## Computed elastic constant C11, density, formation energy and elastic constant C12 for crystals that contain arsenic

Each of the 12 crystals that contain arsenic in the table was calculated with SevenNet-0 using SevenNet, and the columns give their elastic constant C11, density, formation energy and elastic constant C12.

\begin{tabular}{lrrrr}
\hline
crystal & C11 (GPa) & density (g/cm³) & formation energy (eV/atom) & C12 (GPa) \\
\hline
Mg8As4Br3Cl (R-3m) & 68.5 & 3.5 & -0.9476 & 43 \\
Li3AsO4 (I4/mmm) & 216.9 & 3.8 & -1.7217 & 53 \\
GaB4AsP4 (R3m) & 191.6 & 3.8 & -0.2210 & 88 \\
Ga5AsP4 (I-4m2) & 109.5 & 4.3 & -0.4095 & 43 \\
MgInAsSe (R3m) & 67.3 & 4.3 & -0.6930 & 30 \\
Al2Ga5Sb4As3 (R3m) & 74.5 & 4.8 & -0.2417 & 34 \\
Al2In4Sb5As (P3m1) & 56.0 & 5.0 & -0.1435 & 33 \\
Zn2GeSnAs4 (I-4) & 65.9 & 5.2 & -0.1793 & 45 \\
CdGeAs2 (I-42d) & 60.9 & 5.3 & -0.1044 & 45 \\
In3SbAs2 (P3m1) & 54.9 & 5.3 & -0.1797 & 29 \\
Nb6AsC5 (P-31m) & 269.1 & 7.6 & -0.3268 & 232 \\
CrPtAs (P-62m) & 141.0 & 10.7 & -0.1911 & 160 \\
\hline
\end{tabular}

Crystals with a higher elastic constant C12 tend to have a higher elastic constant C11 as well, although the trend is not without exceptions. CdGeAs2 and Al2Ga5Sb4As3 show that the rule can fail. The elastic constant C12 is higher for CdGeAs2 (45 GPa) than for Al2Ga5Sb4As3 (34 GPa), whereas the elastic constant C11 is lower for CdGeAs2 (60.9 GPa) than for Al2Ga5Sb4As3 (74.5 GPa). Among the entries, 3 crystals contain indium. Their elastic constant C11 averages 59.4 GPa, while the others average 133.1 GPa.